For 9 crystals that contain silicon, the mean nearest-neighbour distance, elastic constant C11 and density were calculated with LAK, using VASP, and the results are collected in the following table. Unlike the other columns, the mean atomic mass is obtained from the formula alone and was not calculated.

| crystal | structure | mean atomic mass (u) | mean nearest-neighbour distance (Å) | C11 (GPa) | density (g/cm³) |
|---|---|---|---|---|---|
| HfPtSi | half-Heusler | 133.9 | 2.6407 | 242.22 | 11.76 |
| HfSiC2 | P-4m2 | 57.6 | 2.0068 | 327.30 | 7.22 |
| FeSi | P2_13 | 42.0 | 2.2729 | 450.33 | 6.39 |
| SiSn | zinc blende | 73.4 | 2.6415 | 103.20 | 4.29 |
| SiGe | R-3m | 50.4 | 2.4175 | 175.28 | 3.79 |
| SiGe | zinc blende | 50.4 | 2.4322 | 147.27 | 3.77 |
| Si3Sn | P-4m2 | 50.7 | 2.4587 | 159.75 | 3.50 |
| SiC | zinc blende | 20.0 | 1.8908 | 417.93 | 3.20 |
| Si3Ge | P-4m2 | 39.2 | 2.3869 | 191.64 | 3.07 |

The highest elastic constant C11 in the table is found for FeSi, at 450.33 GPa, and the lowest elastic constant C11 for SiSn, at 103.20 GPa. On the whole, a higher elastic constant C11 is accompanied by a smaller mean nearest-neighbour distance, though some exceptions occur.

An exception to this is found in HfPtSi and SiGe (R-3m). The elastic constant C11 of HfPtSi is higher (242.22 GPa against 175.28 GPa), yet its mean nearest-neighbour distance is larger, at 2.6407 Å compared with 2.4175 Å. Averaged over the 3 crystals that contain germanium, the elastic constant C11 comes to 171.40 GPa, against 283.45 GPa for the crystals that do not.